## Crystals of space group C2/c, calculated density, density of states near the Fermi level, band gap and volume per atom

Density, density of states near the Fermi level, band gap and volume per atom were calculated for 8 crystals of space group C2/c with PBE in GPAW and are collected below.

| crystal | density (g/cm³) | DOS within 0.2 eV of the Fermi level (states/eV per atom) | band gap (eV) | volume per atom (Å³) |
|---|---|---|---|---|
| Co2Ir | 14.0 | 1.296 | 0.00 | 12.230 |
| PtRu2 | 15.4 | 1.062 | 0.00 | 14.320 |
| RhRu2 | 12.2 | 0.940 | 0.00 | 13.839 |
| Ru2Mo | 11.5 | 0.872 | 0.00 | 14.390 |
| TaNbW2 | 15.7 | 0.754 | 0.00 | 16.948 |
| In2AuSn2 | 8.5 | 0.468 | 0.00 | 25.798 |
| Ga | 6.0 | 0.370 | 0.00 | 19.297 |
| TiSiGe | 5.4 | 0.370 | 0.00 | 15.169 |

The largest volume per atom belongs to In2AuSn2 (25.798 Å³) and the smallest to Co2Ir (12.230 Å³). In most rows a larger volume per atom goes with a lower density of states near the Fermi level. In2AuSn2 and TiSiGe go against the trend. Volume per atom: 25.798 Å³ and 15.169 Å³. Density of states near the Fermi level: 0.468 states/eV per atom and 0.370 states/eV per atom, so the density of states near the Fermi level of In2AuSn2 is higher. 3 crystals contain ruthenium. Their mean volume per atom is 14.183 Å³, against 17.888 Å³ for the rest.